We report the maximum atomic spin moment and change in volume per atom of 9 point defects in crystals that contain sulfur, calculated at the r2SCAN+rVV10 level with VASP 6.6.1.

| crystal | crystal structure | defect | max. spin moment of an atom (μB) | change in volume (%) |
|---|---|---|---|---|
| Ge4Se3S | Pm | 6.25% Al | 0.16 | −1.0 |
| CdCu2GeS4 | Pmn2_1 | 12.5% Br | 0.21 | 5.1 |
| ZrS2 | CdI2 type | Mo-doped, cell of 27 atoms | 1.61 | −2.2 |
| SnS2 | CdI2 type | 16.7% Li | 0.31 | −3.9 |
| VPtS4 | P-3m1 | Sb-doped, cell of 24 atoms | 1.44 | 1.1 |
| Gd2SO2 | P-3m1 | 8.33% N | 6.79 | 0.5 |
| Mo4Te4Se3S | P3m1 | Ta-doped, cell of 48 atoms | 0.18 | 0.5 |
| VS2 | P6_3mc | Bi-doped, cell of 24 atoms | 1.30 | 10.0 |
| Mo2TeSe2S | P3m1 | 25% Cl | 0.86 | −0.3 |

The tabulated values show no consistent link between maximum atomic spin moment and change in volume per atom. The largest change in volume per atom in the table belongs to Bi-doped VS2 (10.0 %), the smallest to SnS2 with 16.7% Li (−3.9 %).